For each of 10 crystals of space group C2/m that contain molybdenum, the table lists the maximum zone-centre phonon frequency without LO shift, density, transverse speed of sound and minimum optical phonon frequency. These are computed values, obtained with EAM as implemented in LAMMPS.

| crystal | max. phonon at Γ, no LO shift (cm⁻¹) | density (g/cm³) | transverse speed of sound (km/s) | min. optical phonon at Γ (cm⁻¹) |
|---|---|---|---|---|
| TiMo6 | 299.5 | 9.313 | 3.4 | 107.74 |
| WMo3 | 279.9 | 12.429 | 3.3 | 127.74 |
| Ag3Mo5 | 240.9 | 9.968 | 2.7 | 99.09 |
| Ta2W2Mo3 | 244.1 | 14.806 | 2.8 | 80.39 |
| Ta2WMo2 | 241.3 | 14.842 | 2.6 | 90.57 |
| TaW2Mo2 | 237.1 | 15.208 | 2.8 | 99.65 |
| Ti2Mo5 | 308.5 | 8.490 | 3.4 | 133.82 |
| W6Mo | 254.6 | 17.931 | 2.9 | 94.34 |
| Ti2CuMo9 | 308.5 | 8.999 | 3.3 | 119.79 |
| TaMo7 | 282.3 | 11.162 | 3.2 | 128.31 |

If we separate the 3 crystals that contain titanium from the rest, their mean maximum zone-centre phonon frequency without LO shift is 305.5 cm⁻¹, against 254.3 cm⁻¹ for the rest. In most cases, the crystals with a higher transverse speed of sound are also those with a higher maximum zone-centre phonon frequency without LO shift. Compare TaW2Mo2 with Ta2WMo2. The transverse speed of sound of TaW2Mo2 is higher (2.8 km/s against 2.6 km/s), while its maximum zone-centre phonon frequency without LO shift is lower (237.1 cm⁻¹ against 241.3 cm⁻¹), contrary to the tendency.